# On the band gaps of crystals of three elements

The following table gathers calculated band gaps for 7 crystals of three elements. The calculations were performed in GPAW 26.7.0 at the PBEsol level. Before these calculations, the structures were relaxed using PBE. The mean atomic mass is not a result of the calculations but follows directly from the chemical formula.

| crystal | structure | band gap (eV) | mean atomic mass (u) |
|---|---|---|---|
| Al2CdS4 | spinel | 2.348 | 42.1 |
| In2CdO4 | spinel | 0.799 | 58.0 |
| MgHfZn4 | F-43m | 0.000 | 77.4 |
| In3Au4Sn | Pmm2 | 0.000 | 156.4 |
| CrAuSe2 | P-3m1 | 0.000 | 101.7 |
| Ga6As5P | Cm | 0.354 | 68.7 |
| Zn2CdS3 | Cmc2_1 | 1.515 | 56.6 |

For the other crystals the mean band gap is 0.088 eV, while for the 3 that contain cadmium it is 1.554 eV. The band gap and the mean atomic mass broadly move in opposite directions: where the one is larger, the other is usually lower.